Table of calculated formation energy, mean nearest-neighbour distance and maximum atomic spin moment: crystals of space group P-3m1

We calculate the formation energy, mean nearest-neighbour distance and maximum atomic spin moment of 13 crystals of space group P-3m1 with PBE, using VASP 6.6.1, and collect the values in the table below. The formula alone fixes the mean atomic mass, so this column is not a calculated result.

\begin{tabular}{lrrrr}
\hline
crystal & mean atomic mass (u) & formation energy (eV/atom) & mean nearest-neighbour distance (Å) & max. spin moment of an atom (μB) \\
\hline
La3TiAl2O9 & 44 & -3.244 & 2.070 & 0.632 \\
Na2FeCoO4 & 28 & -1.327 & 2.101 & 3.939 \\
K2LiFeF6 & 25 & -2.608 & 2.161 & 4.121 \\
HfVN2 & 64 & -1.100 & 2.178 & 0.964 \\
Ti4Cr2CN & 40 & -0.508 & 2.259 & 2.242 \\
Gd2O3 & 72 & -3.445 & 2.326 & 6.772 \\
Fe3Se2S & 60 & -0.113 & 2.419 & 2.945 \\
Cu2Ru3 & 86 & 0.802 & 2.438 & 0.875 \\
MnFe3Co2 & 57 & 0.030 & 2.456 & 2.626 \\
Co2NiCu3 & 61 & 0.053 & 2.496 & 1.642 \\
MnFeSe2 & 67 & -0.220 & 2.522 & 3.820 \\
Mn3Cu3Sn2 & 74 & 0.088 & 2.652 & 2.817 \\
MnCdSe2 & 81 & -0.405 & 2.776 & 4.303 \\
\hline
\end{tabular}

Of all entries, Cu2Ru3 reaches the highest formation energy (0.802 eV/atom), while Gd2O3 shows the lowest (-3.445 eV/atom). A larger mean nearest-neighbour distance tends to go with a higher formation energy in this table.

Counter to this tendency, the formation energy of MnCdSe2 (-0.405 eV/atom) is lower than that of Cu2Ru3 (0.802 eV/atom), even though the mean nearest-neighbour distance of MnCdSe2 is larger (2.776 Å vs 2.438 Å). Likewise, Gd2O3 reaches a larger mean nearest-neighbour distance than Na2FeCoO4, 2.326 Å compared with 2.101 Å, while its formation energy is lower, with -3.445 eV/atom for Gd2O3 and -1.327 eV/atom for Na2FeCoO4. Averaged over the 3 crystals that contain oxygen, the formation energy is -2.672 eV/atom, compared with -0.398 eV/atom for the rest.